Using the unnamed code with PBE+D3(BJ), we computed the elastic constant C13 and maximum zone-centre phonon frequency without LO shift of 17 crystals that contain zirconium. The table gives the values.

| crystal | C13 (GPa) | max. phonon at Γ, no LO shift (cm⁻¹) |
|---|---|---|
| Zr2Te3Se (P3m1) | 17 | 233 |
| ZrHf2Te3Se3 (P3m1) | 11 | 245 |
| Zr3HfSe8 (P-3m1) | 9 | 255 |
| Zr2Hf3Se10 (P-3m1) | 9 | 263 |
| Zr4Te3Se3S2 (P3m1) | 20 | 307 |
| Zr2Se3S (P3m1) | 10 | 311 |
| ZrHf2Se5S (P3m1) | 9 | 314 |
| Zr2Se3S (P-3m1) | 15 | 320 |
| ZrS2 (CdI2 type) | 9 | 324 |
| ZrPtSe2S2 (P-3m1) | 17 | 326 |
| Zr2SeS3 (P3m1) | 9 | 336 |
| ZrTiSe2S2 (P3m1) | 12 | 342 |
| ZrNb2SnS8 (P3m1) | 11 | 380 |
| ZrWS4 (P-3m1) | 9 | 410 |
| ZrMoS4 (P-6m2) | 9 | 425 |
| ZrTiTe2N (R3m) | 23 | 490 |
| Zr2CS2 (I4/mmm) | 11 | 522 |

The maximum zone-centre phonon frequency without LO shift did not follow the elastic constant C13 in any clear way here.